For 18 crystals that contain copper, elastic constant C44, shear modulus and c-axis product of resistivity and mean free path were calculated with PBEsol, using the unnamed plane-wave code.

| crystal | structure | C44 (GPa) | shear modulus (GPa) | c-axis product of resistivity and mean free path (×10⁻¹⁶ Ω m²) |
|---|---|---|---|---|
| NiCu2Pt | I4/mmm | 94 | 62 | 9.37 |
| CuAg2Rh | P4/mmm | 75 | 51 | 12.97 |
| TiAlCuRh | P4mm | 102 | 70 | 12.47 |
| AlCu2Mo3 | P4/mmm | 121 | 58 | 31.01 |
| Ta2CuW | P4/mmm | 69 | 72 | 7.67 |
| CuPtIrRu | P4mm | 156 | 148 | 11.95 |
| AlCu2Ag | P4mm | 82 | 37 | 8.58 |
| Ta2CuRh | I4/mmm | 116 | 57 | 7.74 |
| Ta2CuRu | I4/mmm | 111 | 60 | 8.01 |
| TaAlNiCu | P4mm | 127 | 67 | 12.04 |
| In2Cu2SnSb | P-4m2 | 11 | 16 | 11.77 |
| ScCu2 | I4/mmm | 56 | 48 | 15.25 |
| AlNiCu | P3m1 | 59 | 59 | 8.14 |
| CuAgRu | P3m1 | 57 | 62 | 10.12 |
| Al4CuRh | I422 | 35 | 37 | 12.87 |
| AlCuIrRu | P3m1 | 89 | 110 | 11.93 |
| InNiCu2 | P4/mmm | 71 | 51 | 8.48 |
| Al2CuRh | P3m1 | 40 | 51 | 9.14 |

Sorting by the shear modulus leaves the c-axis product of resistivity and mean free path without a clear pattern. AlCu2Mo3 has the largest c-axis product of resistivity and mean free path in the table, 31.01 ×10⁻¹⁶ Ω m², and Ta2CuW the smallest, 7.67 ×10⁻¹⁶ Ω m².